### Computed ionisation energy and minimum direct gap for a set of films with (110) faces

We begin with a table of 8 films with (110) faces and their ionisation energy and minimum direct gap. The values come from calculations with WC, carried out in PySCF 2.15.1. These calculations start from structures that had been relaxed with PBE, not with the method used for the values themselves.

```
crystal        crystal structure                     film  ionisation energy (eV)  minimum direct gap (eV)
In3SbP2(110)                   –  13 Å, Sb at the surface                    4.29                    0.319
Li2S(110)           antifluorite                    4.0 Å                    5.32                    3.663
InAs(110)            zinc blende                    8.7 Å                    4.92                    0.764
PbTe(110)              rock salt                    4.6 Å                    4.83                    1.221
ZnSe(110)                      –  12 Å, Se at the surface                    5.59                    1.577
CsKSnCl6(110)              F-43m                    3.7 Å                    6.99                    2.909
Zn3TeSe2(110)                  –  12 Å, Te at the surface                    5.06                    1.294
BN(110)              zinc blende                    7.7 Å                    6.74                    2.998
```

Crystals with a larger minimum direct gap tend to have a higher ionisation energy as well. Li2S(110) and CsKSnCl6(110) are one example that goes against this tendency. Li2S(110) has the larger minimum direct gap (3.663 eV against 2.909 eV), but its ionisation energy is lower: 5.32 eV against 6.99 eV. The ionisation energy ranges from 4.29 eV for In3SbP2(110) to 6.99 eV for CsKSnCl6(110).